**Layer spacing and mean nearest-neighbour distance of sheets that contain oxygen: calculated values**

The table lists the layer spacing and mean nearest-neighbour distance of 6 sheets that contain oxygen, calculated with optB88-vdW in SIESTA.

\begin{tabular}{lrrr}
\hline
crystal & form & layer spacing (Å) & mean nearest-neighbour distance (Å) \\
\hline
FeCoO4 & 2 layers & 4.3501 & 1.8793 \\
SnO2 & 2 layers & 4.5068 & 2.1432 \\
SnO & 3 layers & 6.0776 & 2.1915 \\
GaInO2 & turned 180°, O over a hollow & 6.7193 & 2.0689 \\
MoO3 & 2 layers & 7.0552 & 1.7853 \\
FeClO & 2 layers & 7.8329 & 2.0785 \\
\hline
\end{tabular}

The calculations placed FeClO at the top of the range in layer spacing, with 7.8329 Å, and FeCoO4 at the bottom, with 4.3501 Å. Within this set of crystals, the mean nearest-neighbour distance showed no clear dependence on the layer spacing.